Progress table: density of states near the Fermi level and mean nearest-neighbour distance of crystals of space group I4/mmm that contain molybdenum

I have now computed density of states near the Fermi level and mean nearest-neighbour distance for 6 crystals of space group I4/mmm that contain molybdenum with LDA, running GPAW, and the results are collected in the following table.

| crystal | DOS within 0.2 eV of the Fermi level (states/eV per atom) | mean nearest-neighbour distance (Å) |
|---|---|---|
| MoSi2 | 0.085 | 2.573 |
| TaMo2 | 0.435 | 2.709 |
| W2Mo | 0.512 | 2.705 |
| Al3Mo2 | 0.525 | 2.619 |
| VMo2 | 0.531 | 2.630 |
| WMo2 | 0.567 | 2.698 |

The values of density of states near the Fermi level do not follow the mean nearest-neighbour distance in any obvious way.